Maximum gap near the Fermi level and substitution energy in a set of mercury-doped crystals

This table reports calculated maximum gap near the Fermi level and substitution energy for 7 mercury-doped crystals. The calculations were made with PBE in CP2K.

| crystal | crystal structure | defect | max. gap near the Fermi level (eV) | substitution energy (eV) |
|---|---|---|---|---|
| Cu3AgO2 | R-3m | Hg-doped, cell of 24 atoms | 0.44 | 0.152 |
| Al2AsP | P3m1 | Hg-doped, cell of 36 atoms | 1.42 | 2.208 |
| Al4AsP3 | Amm2 | Hg-doped, cell of 32 atoms | 1.21 | 2.384 |
| LiSnCl3 | R3c | Hg-doped, cell of 30 atoms | 1.85 | 3.729 |
| ScInO3 | R32 | Hg-doped, cell of 40 atoms | 2.17 | 4.438 |
| Al3GaO6 | R3 | Hg-doped, cell of 40 atoms | 3.14 | 6.512 |
| AlBO3 | R-3c | Hg-doped, cell of 40 atoms | 4.12 | 9.212 |

The table shows a general trend of higher substitution energies in crystals with larger maximum gaps near the Fermi level. Compared with Hg-doped Al4AsP3, Hg-doped Al2AsP has a larger maximum gap near the Fermi level, 1.42 eV against 1.21 eV. Its substitution energy, however, is lower: 2.208 eV for Hg-doped Al2AsP and 2.384 eV for Hg-doped Al4AsP3.

Each defect is neutral, and its energy is stated for atoms exchanged with the pure elements.